For 14 films with (110) faces that contain antimony, the table gives the band gap and electron affinity. These values come from calculations with PBEsol, carried out in VASP.

<table>
<tr><th>crystal</th><th>crystal structure</th><th>film</th><th>band gap (eV)</th><th>electron affinity (eV)</th></tr>
<tr><td>In5Sb3As2(110)</td><td>–</td><td>12 Å, As at the surface</td><td>0.4</td><td>4.20</td></tr>
<tr><td>Al2SbAs(110)</td><td>–</td><td>8 Å, Sb at the surface</td><td>0.4</td><td>4.32</td></tr>
<tr><td>AlGaInSb2P(110)</td><td>C222_1</td><td>17.2 Å</td><td>0.7</td><td>3.74</td></tr>
<tr><td>ZnSnSbAs(110)</td><td>–</td><td>9 Å, As at the surface</td><td>0.3</td><td>4.48</td></tr>
<tr><td>LaSb(110)</td><td>rock salt</td><td>4.6 Å</td><td>0.8</td><td>3.18</td></tr>
<tr><td>Be5Sn5Sb4P6(110)</td><td>–</td><td>10 Å, Sb at the surface</td><td>0.4</td><td>4.21</td></tr>
<tr><td>In5Sb3P2(110)</td><td>–</td><td>12 Å, P at the surface</td><td>0.3</td><td>4.43</td></tr>
<tr><td>Ga3Sb2As(110)</td><td>Cmc2_1</td><td>4.1 Å</td><td>1.5</td><td>3.77</td></tr>
<tr><td>NaSbO2(110)</td><td>C2/c</td><td>9.2 Å</td><td>1.7</td><td>2.30</td></tr>
<tr><td>AlSb(110)</td><td>–</td><td>13 Å, Sb at the surface</td><td>0.6</td><td>4.29</td></tr>
<tr><td>Na2Mg2SbAs(110)</td><td>Pmma</td><td>9.0 Å</td><td>0.9</td><td>3.17</td></tr>
<tr><td>Ga5Sb2As3(110)</td><td>–</td><td>10 Å, Sb at the surface</td><td>0.3</td><td>4.17</td></tr>
<tr><td>In2SbAs(110)</td><td>–</td><td>9 Å, Sb at the surface</td><td>0.6</td><td>3.86</td></tr>
<tr><td>Al2SbP(110)</td><td>–</td><td>9 Å, P at the surface</td><td>0.7</td><td>4.41</td></tr>
</table>

If we compare the band gap with the electron affinity, the one generally rises as the other falls, though not in every case. Al2SbP(110) does not fit this tendency: its band gap is larger than that of Ga5Sb2As3(110) (0.7 eV against 0.3 eV), yet its electron affinity is larger (4.41 eV against 4.17 eV). Of all the crystals listed, ZnSnSbAs(110) has the largest electron affinity (4.48 eV) and NaSbO2(110) the smallest (2.30 eV).